Calculated formation energy and band gap of crystals of space group Imma

In SIESTA, with LDA, the formation energy and band gap were calculated for 11 crystals of space group Imma, and the table reports the results. From the formula alone follows the mean atomic mass, which is therefore not a calculated quantity. It remains open from calculations of this kind whether all these crystals can be made, since some exist only on paper.

| crystal | formation energy (eV/atom) | mean atomic mass (u) | band gap (eV) |
|---|---|---|---|
| SrCaF4 | -4.38 | 33.9 | 6.866 |
| RbVMnO6 | -2.20 | 31.9 | 0.000 |
| MgZnSnO4 | -2.18 | 38.9 | 0.959 |
| ScAlN2 | -2.09 | 25.0 | 0.662 |
| MgSn2O4 | -2.03 | 46.5 | 0.660 |
| Zr3TiN2 | -1.67 | 58.3 | 0.000 |
| SnPb3O4 | -1.38 | 100.5 | 0.560 |
| K2Mg2SbAs | -0.71 | 53.9 | 1.281 |
| HfVW | -0.11 | 137.8 | 0.000 |
| ZrVW | -0.08 | 108.7 | 0.000 |
| TiVW | 0.02 | 94.2 | 0.000 |

Crystals with a higher formation energy mostly have a higher mean atomic mass as well. Compare ScAlN2 and SrCaF4. Although the formation energy of ScAlN2 is higher (-2.09 eV/atom against -4.38 eV/atom), its mean atomic mass (25.0 u) is lower than the 33.9 u of SrCaF4. Another exception is TiVW compared with HfVW. Although the formation energy of TiVW is higher (0.02 eV/atom versus -0.11 eV/atom), its mean atomic mass (94.2 u) is lower than that of HfVW (137.8 u). Down one group of the periodic table, the series TiVW 0.02 eV/atom, ZrVW -0.08 eV/atom, HfVW -0.11 eV/atom shows a formation energy that decreases at each step.